What follows are calculated effective hole mass and effective electron mass for 8 crystals that contain tin. I did the calculations in GPAW at the revPBE level. The atomic positions and cells were taken from a prior PBE relaxation. Unlike the other columns, the mean atomic mass needs no calculation. The formula determines it.

```
crystal     structure  mean atomic mass (u)  hole mass (mₑ)  electron mass (mₑ)
Sc2Sn2Te5          Cm                   107             0.2                 1.4
Sc2GeSnTe5         Cm                   102             0.2                 1.2
Cd3Sn3Se5S       P3m1                    93             0.9                 0.8
ZrHf2SnO8       I-42m                    58             1.5                 0.9
Ba2TiSnO6      P4/mmm                    54             1.3                 0.3
Zn2SiSnN4          Pc                    42             0.9                 0.2
SiGeSn2O8        Cmm2                    39             1.6                 0.2
Si7SnC8            Pm                    26             0.7                 0.4
```

Where the effective electron mass is larger, the mean atomic mass is mostly higher as well. Si7SnC8 and Zn2SiSnN4 don't fit the trend. Although Si7SnC8 has the larger effective electron mass (0.4 mₑ versus 0.2 mₑ), its mean atomic mass is lower: 26 u against 42 u. For the 3 crystals that contain silicon I get a mean effective electron mass of 0.3 mₑ, against 0.9 mₑ for all the others.